Below, the table shows the density and mean nearest-neighbour distance of 9 crystals of three elements, as we calculate them with MACE-MPA-0 in MACE. The column for mean atomic mass needs no calculation, since the formula alone determines it.

| crystal | structure | mean atomic mass (u) | density (g/cm³) | mean nearest-neighbour distance (Å) |
|---|---|---|---|---|
| LaAl2Ge2 | P-3m1 | 68 | 5.0 | 2.69 |
| GaIn4P5 | Imm2 | 68 | 4.4 | 2.51 |
| Ta2Co7Mo4 | R3m | 89 | 11.4 | 2.49 |
| Cr2CuS4 | P2/m | 42 | 4.1 | 2.40 |
| Mg2Zn3S5 | R3m | 41 | 3.1 | 2.38 |
| Sc2InN3 | Pmmm | 41 | 5.7 | 2.27 |
| LuTaO4 | I-4m2 | 70 | 8.0 | 2.02 |
| TiVO4 | Pmmm | 27 | 4.3 | 1.96 |
| MgSiN2 | P3m1 | 20 | 3.0 | 1.79 |

Ta2Co7Mo4 has the highest density in the table (11.4 g/cm³), and MgSiN2 has the lowest density (3.0 g/cm³). Crystals with a higher mean atomic mass tend to have a higher density as well. Compared with Sc2InN3, GaIn4P5 goes against the trend. It has a higher mean atomic mass, 68 u instead of 41 u, and still its density of 4.4 g/cm³ is lower than the 5.7 g/cm³ of Sc2InN3. The volume per atom explains the result. It is 25.5 Å³ for GaIn4P5 and 12.0 Å³ for Sc2InN3. Density is mean atomic mass divided by this volume, so the roomier structure of GaIn4P5 makes it the less dense crystal despite its heavier atoms.